Mean nearest-neighbour distance and layer spacing across sheets that contain bismuth

Using UPET 0.3.1 with PET-OMat-S+D3(BJ), the mean nearest-neighbour distance and layer spacing were calculated for 16 sheets that contain bismuth, and the results are collected below.

```
crystal                                  form  mean nearest-neighbour distance (Å)  layer spacing (Å)
Al2Cu2Bi2S3Cl8                       2 layers                                2.235             11.580
Bi2Te3                turned 180°, Te over Bi                                3.093             10.385
Bi2Sb4Te9                            2 layers                                3.029             10.123
Bi5SbTe8Se                           2 layers                                3.057             10.095
Bi2Sb4Te7Se2                         2 layers                                2.997              9.995
InBi2SbTe6                           2 layers                                3.023              9.974
Bi4AsTe4Cl                           2 layers                                3.008              9.756
BiSbTe2S                             3 layers                                2.961              9.748
BiSbTeSe2                            2 layers                                2.904              9.656
Bi2Sb2Te3S3                          2 layers                                2.802              9.627
BiSbSe3         parallel, Se over a deeper Se                                2.860              9.497
YBiSe2S                              2 layers                                2.787              9.452
Bi2S3                     parallel, S over Bi                                2.777              9.274
InBi2SbS6                            2 layers                                2.572              8.837
NbBiC2                               4 layers                                2.130              6.830
NbBiSe2S2                            2 layers                                2.534              5.821
```

A larger layer spacing is, for the most part, accompanied by a larger mean nearest-neighbour distance. Al2Cu2Bi2S3Cl8 and BiSbTe2S run against this tendency. The layer spacing of Al2Cu2Bi2S3Cl8 is larger (11.580 Å against 9.748 Å), yet its mean nearest-neighbour distance is smaller (2.235 Å against 2.961 Å). The largest layer spacing in the table belongs to Al2Cu2Bi2S3Cl8 (11.580 Å). The smallest belongs to NbBiSe2S2 (5.821 Å).